## Calculated values of band gaps for crystals of space group Pmm2

Using GPAW, PBEsol+D3(BJ) calculations were carried out for 7 crystals of space group Pmm2. The table holds their calculated band gaps. All structures were taken from prior relaxations with PBE+D3(BJ). The mean atomic mass in the table was not a calculated result but followed from the formula.

| crystal | mean atomic mass (u) | band gap (eV) |
|---|---|---|
| AlB3N4 | 14.4 | 2.39 |
| Al2Ga3B3N8 | 25.5 | 1.89 |
| GaB3PN3 | 21.9 | 1.31 |
| ZnSnO2 | 54.0 | 1.24 |
| AlB3PN3 | 16.6 | 1.24 |
| Cd2Hg2I5Cl3 | 113.9 | 1.12 |
| InB3PN3 | 27.5 | 0.19 |

The largest band gap in the table belonged to AlB3N4 (2.39 eV), the smallest to InB3PN3 (0.19 eV). The mean atomic mass mostly fell as the band gap rose across the table. Al2Ga3B3N8 (band gap 1.89 eV, mean atomic mass 25.5 u) and AlB3PN3 (band gap 1.24 eV, mean atomic mass 16.6 u) did not fit: the crystal with the larger band gap had the higher mean atomic mass. For the 3 entries that contain aluminium, the mean band gap came to 1.84 eV. For the others it came to 0.97 eV.

Measured band gaps are usually larger than those calculated with PBEsol+D3(BJ).